We calculated the maximum atomic spin moment, change in volume per atom and distance to the site's neighbours of 7 aluminium-doped crystals that contain sulfur with r2SCAN in VASP 6.6.1. The table reports the results.

| crystal | crystal structure | defect | max. spin moment of an atom (μB) | change in volume (%) | mean distance to neighbours (Å) |
|---|---|---|---|---|---|
| Sn4Se3S5 | R3m | Al-doped, cell of 24 atoms | 0.178 | -2.298 | 2.5303 |
| SnS2 | I-42d | Al-doped, cell of 30 atoms | 0.096 | -3.332 | 2.2547 |
| HfS2 | I-42d | Al-doped, cell of 30 atoms | 0.120 | -2.566 | 2.2487 |
| SnSeS | C2 | Al-doped, cell of 24 atoms | 0.146 | -2.862 | 2.5485 |
| TiSnS4 | I-4 | Al-doped, cell of 30 atoms | 0.106 | -1.343 | 2.2519 |
| GeSnTeS | R3m | Al-doped, cell of 28 atoms | 0.140 | -1.326 | 2.3451 |
| CrCuS2 | R3m | Al-doped, cell of 28 atoms | 3.044 | 0.177 | 2.4816 |

At 2.5485 Å, the distance to the site's neighbours of Al-doped SnSeS is the largest in the table. At the other end stands Al-doped HfS2, with 2.2487 Å. The maximum atomic spin moment broadly follows the distance to the site's neighbours.

One exception is Al-doped SnS2. Its distance to the site's neighbours of 2.2547 Å exceeds the 2.2487 Å of Al-doped HfS2, but its maximum atomic spin moment (0.096 μB) is smaller than that of Al-doped HfS2 (0.120 μB). The tendency also fails for Al-doped SnSeS and Al-doped CrCuS2. The distance to the site's neighbours is larger for Al-doped SnSeS (2.5485 Å) than for Al-doped CrCuS2 (2.4816 Å). The maximum atomic spin moment, by contrast, is smaller for Al-doped SnSeS (0.146 μB) than for Al-doped CrCuS2 (3.044 μB).